The table lists change in volume per atom and density of states near the Fermi level for 19 point defects in crystals that contain ruthenium. All values were calculated with PBE in the unnamed plane-wave code.

<table>
<tr><th>crystal</th><th>crystal structure</th><th>defect</th><th>change in volume (%)</th><th>DOS within 0.4 eV of the Fermi level (states/eV per atom)</th></tr>
<tr><td>TiRuO4</td><td>Cmmm</td><td>Ta-doped, cell of 24 atoms</td><td>1.562</td><td>0.5</td></tr>
<tr><td>Al2NiRu</td><td>Heusler</td><td>Mn-doped, cell of 32 atoms</td><td>0.197</td><td>0.4</td></tr>
<tr><td>TiIr2RuO8</td><td>Pmmm</td><td>N-doped, cell of 24 atoms</td><td>0.136</td><td>0.5</td></tr>
<tr><td>PtRu11</td><td>Pmm2</td><td>9.09% Fe</td><td>-1.169</td><td>0.9</td></tr>
<tr><td>VRuN</td><td>I-4m2</td><td>Se-doped, cell of 30 atoms</td><td>4.806</td><td>0.8</td></tr>
<tr><td>Al4CuRu</td><td>P4/nmm</td><td>Pt-doped, cell of 24 atoms</td><td>0.594</td><td>0.4</td></tr>
<tr><td>PtRu2</td><td>Immm</td><td>Pd-doped, cell of 27 atoms</td><td>0.302</td><td>1.0</td></tr>
<tr><td>Al7Ni6Ru</td><td>P4/mmm</td><td>8.33% Fe</td><td>-0.099</td><td>0.5</td></tr>
<tr><td>LuRu2Si2</td><td>I4/mmm</td><td>Ge-doped, cell of 25 atoms</td><td>0.728</td><td>0.5</td></tr>
<tr><td>Ru2O3</td><td>C2/c</td><td>4.17% F</td><td>1.006</td><td>0.5</td></tr>
<tr><td>Al5Cu3Ru2</td><td>P4/mmm</td><td>Zn-doped, cell of 40 atoms</td><td>0.154</td><td>0.4</td></tr>
<tr><td>Al2CoRu</td><td>Heusler</td><td>Cu-doped, cell of 32 atoms</td><td>-0.211</td><td>0.4</td></tr>
<tr><td>CoIrRu2</td><td>P3m1</td><td>5.56% Au</td><td>0.693</td><td>1.1</td></tr>
<tr><td>CoNiRuGe6</td><td>P3m1</td><td>In-doped, cell of 36 atoms</td><td>0.615</td><td>0.4</td></tr>
<tr><td>NiRu3</td><td>P-6m2</td><td>Mn-doped, +1% biaxial strain in the (0001) plane, cell of 36 atoms</td><td>0.264</td><td>1.1</td></tr>
<tr><td>Hf3Ru2</td><td>P6_3/m</td><td>Co-doped, cell of 30 atoms</td><td>-1.091</td><td>0.9</td></tr>
<tr><td>Pt3Ru5</td><td>Pmm2</td><td>16.7% Au</td><td>0.922</td><td>1.2</td></tr>
<tr><td>TaNbCoRu5</td><td>Immm</td><td>Mn-doped, cell of 32 atoms</td><td>-1.116</td><td>1.1</td></tr>
<tr><td>RhRu5</td><td>Pmm2</td><td>5% Pt</td><td>0.541</td><td>0.9</td></tr>
</table>

Se-doped VRuN has the largest change in volume per atom in the table, at 4.806 %. PtRu11 with 9.09% Fe has the smallest, at -1.169 %. In these data, the density of states near the Fermi level does not follow the change in volume per atom in any clear way.